## Crystals that contain tin compared by volume per atom, Young's modulus and transverse speed of sound

None of the numbers in this table were measured. They are the volume per atom, Young's modulus and transverse speed of sound of 12 crystals that contain tin, computed with SevenNet-l3i5 in SevenNet 0.13.0.

```
crystal                    volume per atom (Å³)  Young's modulus (GPa)  transverse speed of sound (km/s)
SiSn2Pb (R3m)                             34.25                     33                              1.45
SiGe2Sn3 (P3m1)                           28.79                     45                              1.80
SiSn (Pmma)                               27.30                     64                              2.33
NiPdSn8 (C222)                            23.97                     26                              1.10
Cu2SnS3 (Cm)                              20.65                     47                              1.93
PtSn (CsCl type)                          19.31                      4                              0.30
CoSn (CsCl type)                          15.70                     72                              1.65
BaSnO3 (cubic perovskite)                 14.69                    223                              3.62
CaHf2SnO6 (P4/mmm)                        14.01                    209                              3.34
HfGeSn2O8 (Pm)                            13.44                    117                              2.59
CaHf4Zn2SnO12 (Immm)                      12.55                    200                              3.11
Si3SnO8 (P2)                               8.93                    342                              5.15
```

The highest transverse speed of sound belongs to Si3SnO8 (5.15 km/s), while PtSn has the lowest (0.30 km/s). The transverse speed of sound and the Young's modulus are broadly linked, in that crystals with a higher transverse speed of sound mostly show a higher Young's modulus.

Compare Cu2SnS3 and CoSn: the transverse speed of sound is higher for Cu2SnS3 (1.93 km/s, against 1.65 km/s), while the Young's modulus is lower (47 GPa, against 72 GPa). On average, the transverse speed of sound is 3.56 km/s for the 5 crystals that contain oxygen and 1.51 km/s for the remaining ones.